Formation energy, volume per atom and density of crystals of space group Pnma that contain phosphorus: calculated values

For 6 crystals of space group Pnma that contain phosphorus, the formation energy, volume per atom and density were computed at the MACE-MPA-0 level with MACE. The values are given in the table. Unlike the other columns, the mean atomic mass was derived from the formula rather than calculated.

```
crystal  formation energy (eV/atom)  mean atomic mass (u)  volume per atom (Å³)  density (g/cm³)
CrP                           -0.56                  41.5                12.221              5.6
MgAgP                         -0.28                  54.4                17.737              5.1
Li3PO4                        -2.54                  14.5                10.329              2.3
LiMgP                         -0.68                  20.7                16.088              2.1
MgAuP                         -0.30                  84.1                17.811              7.8
MgCuP                         -0.43                  39.6                15.058              4.4
```

Of the crystals listed, MgAuP had the largest volume per atom (17.811 Å³) and Li3PO4 the smallest (10.329 Å³). A higher mean atomic mass was, as a rule, accompanied by a larger volume per atom. Against this tendency, the mean atomic mass of CrP (41.5 u) exceeded that of LiMgP (20.7 u), while the volume per atom of CrP, at 12.221 Å³, was smaller than that of LiMgP, at 16.088 Å³. The volume per atom increased monotonically down the group in the series MgCuP 15.058 Å³, MgAgP 17.737 Å³, MgAuP 17.811 Å³.